Results for crystals that contain sulfur: effective electron mass and formation energy

We calculate the effective electron mass and formation energy of 11 crystals that contain sulfur with PBE in VASP, and the table below gives the results.

```
crystal	structure	electron mass (mₑ)	formation energy (eV/atom)
Zr2PtSnS8	C2/c	0.731	-0.8825
ZnCdC2S6	R-3	0.520	0.0193
LiS	P6_3/mmc	0.516	-0.9408
Sn4TeSeS6	R3m	0.413	-0.3240
HfSnS3O	Cm	0.400	-1.2087
Si2Ge2SN4O	Cm	0.390	-0.8323
HfAg4S4	I-42m	0.317	-0.5267
Mg3HgS4	Cm	0.210	-1.0925
Pb3SeS2	Cmmm	0.163	-0.5446
Zn6Te4SeS	C222	0.087	-0.5285
Cd3HgS4	P3m1	0.076	-0.5050
```

Of all entries, ZnCdC2S6 shows the highest formation energy (0.0193 eV/atom) and HfSnS3O the lowest formation energy (-1.2087 eV/atom). No clear tendency connects effective electron mass and formation energy in the table. We find nearly the same effective electron mass for ZnCdC2S6 and LiS, 0.520 mₑ and 0.516 mₑ, while their values of formation energy, 0.0193 eV/atom and -0.9408 eV/atom, differ clearly.